### Table of band gaps for crystals of space group P4/mmm

The band gaps of 6 crystals of space group P4/mmm are listed below. They were computed with GPAW 26.7.0, using HSE06@PBE. The crystal structures had been relaxed with PBEsol before these calculations. The mean atomic mass is not a result of the calculations. It follows from the formula.

```
crystal    band gap (eV)  mean atomic mass (u)
NaAgF2              2.24                    42
K2NaBiF6            4.50                    42
SrCaS2              3.49                    48
Ba2NbInO6           1.99                    58
NbInGe2O6           2.16                    45
CaPbSe2             0.81                   101
```

The mean atomic mass and the band gap tend to move in opposite directions. Where the mean atomic mass is higher, the band gap is mostly smaller. Compare SrCaS2 with NaAgF2. The mean atomic mass is higher for SrCaS2 (48 u) than for NaAgF2 (42 u). Still, the band gap of SrCaS2 is larger, at 3.49 eV against 2.24 eV. Of all crystals in the table, K2NaBiF6 has the largest band gap, at 4.50 eV. The smallest band gap belongs to CaPbSe2, at 0.81 eV.